The following table summarizes the substitution energy, change in volume per atom and distance to the site's neighbours of 14 chlorine-doped crystals, as calculated with VASP 6.6.1 at the PBEsol level.

| crystal | crystal structure | defect | substitution energy (eV) | change in volume (%) | mean distance to neighbours (Å) |
|---|---|---|---|---|---|
| Hg4Te3S | P-43m | Cl-doped, cell of 32 atoms | −0.31 | −0.1 | 2.93 |
| YS | rock salt | Cl-doped, cell of 32 atoms | 1.54 | 0.2 | 2.85 |
| MgCd2S3 | P3m1 | Cl-doped, cell of 24 atoms | 0.82 | 2.7 | 2.71 |
| Zn2TeSe | P-4m2 | Cl-doped, cell of 32 atoms | 1.12 | 1.2 | 2.63 |
| Zn2SeS | P3m1 | Cl-doped, cell of 32 atoms | 1.25 | 1.1 | 2.55 |
| ReW2O9 | Cmmm | Cl-doped, cell of 24 atoms | 1.43 | 2.7 | 2.48 |
| ZrHf2TiN4 | Pmmm | Cl-doped, cell of 32 atoms | 4.57 | 3.3 | 2.47 |
| ZrTiCN | P4mm | Cl-doped, cell of 32 atoms | 0.55 | 2.6 | 2.45 |
| TaNbV2O10 | P4 | Cl-doped, cell of 28 atoms | 2.12 | 6.9 | 2.38 |
| Na2Zn2O3 | P4_32_12 | Cl-doped, cell of 28 atoms | 1.96 | 6.9 | 2.37 |
| Nb2SnC | P6_3/mmc | Cl-doped, cell of 32 atoms | 3.15 | 2.1 | 2.35 |
| RuO2 | P4_2/mnm | Cl-doped, cell of 24 atoms | 2.47 | 3.9 | 2.20 |
| RhIr3O8 | Cmmm | Cl-doped, cell of 24 atoms | 2.89 | 3.8 | 2.20 |
| CaCu2O3 | Pmmn | Cl-doped, cell of 48 atoms | 2.08 | 2.2 | 2.12 |

A larger distance to the site's neighbours is generally accompanied by a lower substitution energy, although the trend is not strict. This tendency does not hold for Cl-doped YS and Cl-doped ZrTiCN. Although Cl-doped YS has the larger distance to the site's neighbours of the two (2.85 Å against 2.45 Å), its substitution energy, 1.54 eV, is higher than that of Cl-doped ZrTiCN, 0.55 eV. Another deviation is observed for Cl-doped ZrHf2TiN4, whose distance to the site's neighbours is larger than that of Cl-doped CaCu2O3 (2.47 Å versus 2.12 Å). Nevertheless, the substitution energy obtained for Cl-doped ZrHf2TiN4, 4.57 eV, is higher than the 2.08 eV found for Cl-doped CaCu2O3. The mean distance to the site's neighbours amounts to 2.76 Å for the 4 crystals that contain sulfur and to 2.37 Å for the others.